### Computed band gap and maximum atomic spin moment across crystals that contain oxygen

Using VASP 6.6.1 with r2SCAN0, the band gap and maximum atomic spin moment were calculated for 6 crystals that contain oxygen, and the table below gives the values. Before these calculations, all structures were relaxed with PBE.

```
crystal              band gap (eV)  max. spin moment of an atom (μB)
Ti2CoNiO6 (R3)                0.00                              2.76
HfVO4 (P-4m2)                 2.27                              1.05
TiNiO3 (R-3)                  5.37                              1.76
HfTiNi2O6 (R3)                5.60                              1.77
Na2NiH4Se2O10 (P-1)           6.07                              1.79
HfNiO3 (R-3)                  6.57                              1.78
```

Among these crystals, the largest band gap belongs to HfNiO3 (6.57 eV) and the smallest band gap to Ti2CoNiO6 (0.00 eV). Within this set, the maximum atomic spin moment and the band gap do not follow each other in any clear way.